Calculated band gap and volume per atom of crystals that contain hafnium

Below are calculated band gap and volume per atom for 10 crystals that contain hafnium. The values come from PBE calculations run in CP2K. The column for mean atomic mass is derived from the formula alone.

```
crystal	structure	band gap (eV)	volume per atom (Å³)	mean atomic mass (u)
Hf3SnS8	I-42m	0.97	20.9	75.89
HfSi2GeO8	P3	4.32	19.0	36.27
HfTi3O8	Pm	2.82	17.8	37.51
Hf6Al2CN	C2/m	0.00	17.1	115.09
HfTi2NbSi4	Pmmm	0.00	15.8	59.93
Sr2HfRuO6	P4/mmm	0.00	13.3	55.08
Hf2CN	C2	0.00	11.9	95.75
HfSiSn2O8	Cmm2	1.55	11.5	47.67
Hf2TiO6	Immm	1.71	10.3	55.65
HfSiN2	P-6m2	0.00	10.1	58.65
```

Crystals with a higher mean atomic mass tend to have a smaller band gap. Compare Hf3SnS8 and Sr2HfRuO6: mean atomic mass 75.89 u and 55.08 u, band gap 0.97 eV and 0.00 eV. Despite the higher mean atomic mass, Hf3SnS8 has the larger band gap. Crystals that contain oxygen, 5 in total, average 2.08 eV in band gap. The remaining crystals average 0.19 eV. Band gaps from PBE typically fall below experimental values.